None of the numbers in this table were measured. They are the formation energy and volume per atom of 10 crystals that contain indium, computed with PBE in VASP 6.6.1. The mean atomic mass in the table is not a result of the calculations. It follows directly from the chemical formula.

```
crystal             formation energy (eV/atom)  volume per atom (Å³)  mean atomic mass (u)
AlGaIn4Sb6 (Pm)                         -0.126                  34.3                 107.2
Sc2GaInSe6 (P-3m1)                      -0.891                  26.7                  74.8
GaInAs2 (Pmc2_1)                        -0.270                  26.6                  83.6
RbIn9Fe2 (Cmmm)                          0.015                  25.1                 102.5
AlGaIn6P8 (Amm2)                        -0.007                  20.5                  64.6
Tb3In2Fe6 (Im-3m)                       -0.009                  18.1                  94.7
YInSiGeO7 (P1)                          -2.430                  13.4                  37.9
TiInCN (R3m)                            -0.056                  11.7                  47.2
ScAlIn2O6 (R3)                          -2.371                  11.6                  39.8
Sc2AlGaIn2N6 (Pm)                       -0.652                  11.3                  41.7
```

The volume per atom ranges from 11.3 Å³ for Sc2AlGaIn2N6 up to 34.3 Å³ for AlGaIn4Sb6. The volume per atom and the mean atomic mass are broadly linked, in that crystals with a larger volume per atom mostly show a higher mean atomic mass. One exception is Sc2GaInSe6. Its volume per atom of 26.7 Å³ is larger than the 25.1 Å³ of RbIn9Fe2, but its mean atomic mass, at 74.8 u, is lower than that of RbIn9Fe2, at 102.5 u. If we separate the 5 crystals that contain gallium from the rest, the mean volume per atom comes to 23.9 Å³ for that group and 16.0 Å³ for the others. One limitation applies throughout: calculations like these do not establish that each crystal can be made, and some are purely hypothetical.